Formation energy and mean nearest-neighbour distance of crystals of three elements

Below are formation energy and mean nearest-neighbour distance for 14 crystals of three elements. The values come from WC calculations run in SIESTA. No calculation went into the mean atomic mass. It is taken from the formula.

```
crystal       structure  formation energy (eV/atom)  mean atomic mass (u)  mean nearest-neighbour distance (Å)
K3BrCl2            Immm                      -2.073                  44.7                               3.1481
Pb3Te2S           P-3m1                      -0.466                 151.5                               3.1135
NaAgSe           P4/nmm                      -0.644                  69.9                               2.8412
GaIn3Bi4          P-43m                       0.061                 156.3                               2.8361
Cd3Hg2Te5           R3m                      -0.248                 137.6                               2.8201
TiRuTe     half-Heusler                      -0.518                  92.2                               2.6481
AlInSe3             R-3                      -0.699                  75.7                               2.5859
KNa3O2            Pn-3m                      -1.207                  23.3                               2.5195
GaIn3P4            Pmm2                      -0.234                  67.3                               2.4699
SrCa3O4           Pm-3m                      -3.123                  34.0                               2.4407
TaMo2N3           P-62m                      -1.006                  69.1                               2.1861
Zr3HfO8            C222                      -3.577                  48.3                               2.0633
BiFeO3              R3c                      -1.438                  62.6                               2.0250
GeSnO4             Pmmm                      -1.506                  42.6                               1.9761
```

Sorting by formation energy brings out a trend. A higher formation energy generally means a higher mean atomic mass. KNa3O2 and Zr3HfO8 go against this. KNa3O2 has the higher formation energy (-1.207 eV/atom against -3.577 eV/atom), yet its mean atomic mass is lower: 23.3 u against 48.3 u. The formation energy ranges from -3.577 eV/atom for Zr3HfO8 to 0.061 eV/atom for GaIn3Bi4. Split the table into the 5 crystals that contain oxygen and the rest. The mean formation energy is -2.170 eV/atom in the first group and -0.647 eV/atom in the second.